Results for crystals of space group R-3m: density and volume per atom

MACE was used with MACE-MPA-0 to calculate the density and volume per atom of 9 crystals of space group R-3m. The table gives the results. Unlike the other columns, the mean atomic mass is fixed by the formula. It was not calculated.

```
crystal,density (g/cm³),mean atomic mass (u),volume per atom (Å³)
PtRu3,14.37,124.57,14.396
AgBiSe2,7.79,118.70,25.318
MgCd3,6.60,90.38,22.741
SrPbF4,5.87,61.80,17.494
Al2NiCu5,7.27,53.80,12.290
CaLi4MgSn2,3.42,41.20,20.018
Ti2CN,5.15,30.44,9.812
Li4BrCl3,2.44,26.75,18.230
Li3NbV3O8,4.08,26.30,10.693
```

For PtRu3, the density is 14.37 g/cm³. No other crystal here reaches that. At the other end stands Li4BrCl3, with 2.44 g/cm³. Where the mean atomic mass is higher, the density is mostly higher too. MgCd3 and Al2NiCu5 break the tendency. With 90.38 u, the mean atomic mass of MgCd3 is higher than the 53.80 u of Al2NiCu5. Its density, 6.60 g/cm³, is lower than the 7.27 g/cm³ of Al2NiCu5. Compared with Al2NiCu5, MgCd3 has heavier atoms. It is nevertheless the less dense crystal. Its atoms are spread out more, at 22.741 Å³ per atom against 12.290 Å³. Density depends on mean atomic mass and volume per atom, and here the volume dominates. Of the crystals listed, 3 contain lithium. Their density averages 3.31 g/cm³, against 7.84 g/cm³ for the others.